### Calculated elastic constant C12, mean nearest-neighbour distance, elastic constant C44 and density for crystals that contain copper

Here you find 9 crystals that contain copper, each with its elastic constant C12, mean nearest-neighbour distance, elastic constant C44 and density. These numbers come from PW91 calculations run in SIESTA.

| crystal | C12 (GPa) | mean nearest-neighbour distance (Å) | C44 (GPa) | density (g/cm³) |
|---|---|---|---|---|
| Na3CuCl4 (P-43m) | 25.1 | 2.49 | 4.1 | 2.13 |
| Na3CuBr4 (P-43m) | 21.1 | 2.62 | 0.6 | 2.97 |
| Na3CuI4 (P-43m) | 17.1 | 2.81 | 2.6 | 3.37 |
| ZrCu (CsCl type) | 117.4 | 2.82 | 50.4 | 7.44 |
| NiCu3 (Cu3Au type) | 147.9 | 2.53 | 97.7 | 8.99 |
| Cu3Pd (Cu3Au type) | 143.3 | 2.62 | 77.8 | 9.67 |
| CuPd (CsCl type) | 147.9 | 2.61 | 95.9 | 10.30 |
| Cu3Pt (Cu3Au type) | 142.4 | 2.64 | 73.4 | 12.38 |
| Ta2Cu (P4/mmm) | 141.3 | 2.60 | 44.4 | 13.07 |

Looking at the elastic constant C44 column, the values range from 0.6 GPa for Na3CuBr4 up to 97.7 GPa for NiCu3. In most cases, the crystal with the higher elastic constant C44 also has the higher elastic constant C12.

Na3CuI4 and Na3CuBr4 go against this tendency. With an elastic constant C44 of 2.6 GPa, Na3CuI4 is above Na3CuBr4 (0.6 GPa), while the elastic constant C12 of Na3CuI4, 17.1 GPa, is lower than that of Na3CuBr4, 21.1 GPa. The mean elastic constant C44 is 2.4 GPa for the 3 crystals that contain sodium and 73.3 GPa for all others.